We calculate the ionisation energy and electron affinity of 10 films with (11-20) faces with PBE, using GPAW with local orbitals, and collect the values in the table below. Before these calculations, we relax all crystal structures with PBEsol.

```
crystal,crystal structure,film,ionisation energy (eV),electron affinity (eV)
LiTaO3(11-20),R3c,10.3 Å,6.80,3.5
ZnCdSe2(11-20),P3m1,6.2 Å,5.83,3.8
HgS(11-20),wurtzite,4.2 Å,5.56,3.9
GaAlN2(11-20),P3m1,4.7 Å,5.45,3.8
GaInAsN(11-20),P3m1,3.8 Å,5.21,3.2
In2SbP(11-20),P3m1,6.6 Å,4.89,4.2
NaBiSeS(11-20),R3m,8.2 Å,4.82,3.1
Si(11-20),P6_3/mmc,"11.5 Å, H-capped",4.58,3.3
Si2GeC(11-20),P3m1,6.8 Å,4.37,4.3
ZrSiC2(11-20),P6_3mc,8.2 Å,3.65,2.8
```

The ionisation energy ranges from 3.65 eV for ZrSiC2(11-20) to 6.80 eV for LiTaO3(11-20). The ionisation energy does not follow the electron affinity in any clear way here. The 3 crystals that contain silicon have a mean ionisation energy of 4.20 eV, the others a mean of 5.51 eV.